**Crystals that contain nickel: densities of states near the Fermi level**

The table lists the densities of states near the Fermi level of 7 crystals that contain nickel, which we calculate with revPBE in SIESTA 5.4.2. All crystal structures are relaxed beforehand with LDA. Unlike the other columns, the mean atomic mass comes directly from the formula rather than from the calculations.

```
crystal        structure  DOS within 0.2 eV of the Fermi level (states/eV per atom)  mean atomic mass (u)
NiPt2IrSi2          R-3m                                                      0.604                   116
Fe3CoNiPt           P3m1                                                      0.762                    80
TaAl2Ni            I-4m2                                                      0.751                    73
Ni5Pd2              C2/m                                                      1.517                    72
NiSiAs      half-Heusler                                                      0.521                    54
Fe2CoNiB2           Fmm2                                                      0.907                    42
Al5Ni2              R-3m                                                      0.374                    36
```

Of all crystals listed, Ni5Pd2 shows the highest density of states near the Fermi level, at 1.517 states/eV per atom, while Al5Ni2 shows the lowest, at 0.374 states/eV per atom. No consistent trend links the mean atomic mass to the density of states near the Fermi level among the crystals listed. The density of states near the Fermi level separates TaAl2Ni (0.751 states/eV per atom) clearly from Ni5Pd2 (1.517 states/eV per atom), even though their values of mean atomic mass are nearly equal at 73 u and 72 u.